# Computed maximum atomic spin moment and density of states near the Fermi level of point defects in crystals that contain vanadium

For 11 point defects in crystals that contain vanadium, the maximum atomic spin moment and density of states near the Fermi level were computed with the unnamed code using r2SCAN. The values are collected in the table below. The crystal structures had been relaxed beforehand with PBEsol.

| crystal | crystal structure | defect | max. spin moment of an atom (μB) | DOS within 0.4 eV of the Fermi level (states/eV per atom) |
|---|---|---|---|---|
| Hf5VC2N4 | Cm | Ta-doped, cell of 36 atoms | 1.52 | 0.24 |
| TiVO4 | P-42_1m | H interstitial, cell of 25 atoms | 0.99 | 0.27 |
| TiV3O8 | P2/m | 8.33% Sc | 0.94 | 0.35 |
| NbVO4 | Imm2 | 25% N | 0.70 | 0.13 |
| V2CoO4 | spinel | Li interstitial, cell of 29 atoms | 2.37 | 0.50 |
| NbVAs2Cl2 | P2/m | Ru-doped, cell of 24 atoms | 1.60 | 0.40 |
| V3CrO8 | Cmmm | Sc-doped, cell of 24 atoms | 2.05 | 0.21 |
| V2O3 | R-3c | V vacancy, cell of 39 atoms | 1.47 | 0.46 |
| Hf3VN4 | Cmmm | C-doped, cell of 32 atoms | 1.74 | 0.22 |
| TaVO4 | Cmmm | 25% Cl | 1.94 | 0.32 |
| VBrO | – | 12.5% Cl, sheet | 1.64 | 0.40 |

No crystal in the table exceeds the Li interstitial in V2CoO4 in density of states near the Fermi level (0.50 states/eV per atom), and none falls below NbVO4 with 25% N (0.13 states/eV per atom). The maximum atomic spin moment gives little indication of the density of states near the Fermi level here.